The table lists the effective hole mass and minimum direct gap of 7 crystals that contain arsenic, calculated with PBE+D3(BJ) in SIESTA 5.4.2. The geometries used here come from an earlier relaxation with PBEsol. The mean atomic mass is fixed by the formula of each crystal.

\begin{tabular}{lrrrr}
\hline
crystal & structure & hole mass (mₑ) & minimum direct gap (eV) & mean atomic mass (u) \\
\hline
In2AsP & I-42d & 0.07 & 0.318 & 83.88 \\
Ga3SbAsP & Cm & 0.10 & 0.540 & 72.80 \\
GaIn4AsP4 & Cm & 0.13 & 0.633 & 72.78 \\
Na3AsSe4 & P-42\_1c & 0.74 & 0.485 & 57.47 \\
Al4Sb2AsP & R3m & 0.25 & 0.602 & 57.17 \\
B3SbAsP & Cm & 0.26 & 1.098 & 43.35 \\
Al5As2P3 & Imm2 & 0.30 & 1.488 & 37.77 \\
\hline
\end{tabular}

The values of effective hole mass span from 0.74 mₑ for Na3AsSe4 down to 0.07 mₑ for In2AsP. In general, the effective hole mass is smaller where the mean atomic mass is higher. Na3AsSe4 and B3SbAsP are one exception to this tendency: Na3AsSe4 has the higher mean atomic mass (57.47 u against 43.35 u), yet its effective hole mass is larger (0.74 mₑ against 0.26 mₑ). Although Na3AsSe4 and Al4Sb2AsP are close in mean atomic mass (57.47 u against 57.17 u), their effective hole masses are 0.74 mₑ and 0.25 mₑ.